## Calculated formation energy and effective electron mass of crystals of space group P4/mmm

We calculate the formation energy and effective electron mass of 10 crystals of space group P4/mmm with PBE in VASP, and the table below gives the results. The mean atomic mass does not come from the calculations: it follows from the formula.

| crystal | formation energy (eV/atom) | mean atomic mass (u) | electron mass (mₑ) |
|---|---|---|---|
| KLaZr2O6 | −3.21 | 45.64 | 0.611 |
| Ce3TiO8 | −3.19 | 49.68 | 1.959 |
| La2ScGaO6 | −2.98 | 48.85 | 0.715 |
| BaZrAl2O6 | −2.87 | 37.85 | 0.634 |
| SrLi2TaNbO7 | −2.77 | 40.61 | 0.426 |
| LiHf2BiO6 | −2.56 | 66.89 | 0.458 |
| Cs2SrPbCl6 | −1.94 | 77.33 | 0.353 |
| CsSnI2Cl | −1.19 | 108.17 | 0.106 |
| LiCuCl2 | −1.04 | 35.35 | 0.298 |
| CuAuCl2 | −0.03 | 82.85 | 0.338 |

The effective electron mass is largest for Ce3TiO8, at 1.959 mₑ, and smallest for CsSnI2Cl, at 0.106 mₑ. In most cases, a larger effective electron mass goes with a lower formation energy.

The tendency does not hold for La2ScGaO6 and KLaZr2O6. Although La2ScGaO6 has the larger effective electron mass of the two, 0.715 mₑ against 0.611 mₑ, its formation energy of −2.98 eV/atom is higher than the −3.21 eV/atom of KLaZr2O6. Among the crystals that contain chlorine, 4 in all, the mean effective electron mass is 0.274 mₑ. For the rest it is 0.800 mₑ. Calculations like these cannot tell whether every listed crystal can be made, and some exist only on paper.